Values of mean nearest-neighbour distance, formation energy and density of states near the Fermi level were computed with PBEsol in VASP 6.6.1 for 14 crystals that contain barium. They are listed below.

| crystal | structure | mean nearest-neighbour distance (Å) | formation energy (eV/atom) | DOS within 0.2 eV of the Fermi level (states/eV per atom) |
|---|---|---|---|---|
| Ba3Zr3Sn2C2 | P-4m2 | 2.6174 | -0.0019 | 0.631 |
| BaLaCd4 | F-43m | 3.2124 | -0.2871 | 0.687 |
| Ba2Si3 | Imm2 | 2.7439 | -0.3218 | 0.611 |
| BaSrSi4 | P2/m | 2.6618 | -0.4037 | 0.280 |
| BaAu5 | P6/mmm | 2.8861 | -0.4385 | 0.431 |
| BaAlGe | I4_1md | 2.8332 | -0.4438 | 0.658 |
| Ba2ZrHfAs4 | P4mm | 2.6941 | -1.0176 | 0.068 |
| BaHfS2 | R3m | 2.5473 | -1.1848 | 0.600 |
| BaCoWSnO6 | F-43m | 2.1211 | -1.9015 | 0.448 |
| Ba2GePbO6 | P4/mmm | 2.1474 | -2.0270 | 0.312 |
| BaNb2SnO6 | P4/mmm | 2.1869 | -2.5132 | 0.307 |
| BaNb2PbO6 | P4mm | 2.1756 | -2.5390 | 0.291 |
| BaCaNb2O6 | Amm2 | 2.1332 | -2.9432 | 0.255 |
| BaSrTiNbO6 | F-43m | 2.1588 | -3.1313 | 0.206 |

The density of states near the Fermi level is highest for BaLaCd4 (0.687 states/eV per atom) and lowest for Ba2ZrHfAs4 (0.068 states/eV per atom). There is a tendency for the density of states near the Fermi level to be higher in crystals whose formation energy is higher. This does not hold for BaSrSi4 and BaCoWSnO6: BaSrSi4 has the higher formation energy of the two, -0.4037 eV/atom compared with -1.9015 eV/atom, while its density of states near the Fermi level of 0.280 states/eV per atom is lower than the 0.448 states/eV per atom of BaCoWSnO6. Ba2ZrHfAs4 and BaNb2SnO6 form another exception. Although Ba2ZrHfAs4 has a higher formation energy than BaNb2SnO6 (-1.0176 eV/atom and -2.5132 eV/atom), the density of states near the Fermi level of Ba2ZrHfAs4 (0.068 states/eV per atom) is lower than that of BaNb2SnO6 (0.307 states/eV per atom). Averaged over the 4 crystals that contain niobium, the density of states near the Fermi level is 0.265 states/eV per atom, compared with 0.473 states/eV per atom for the remaining crystals.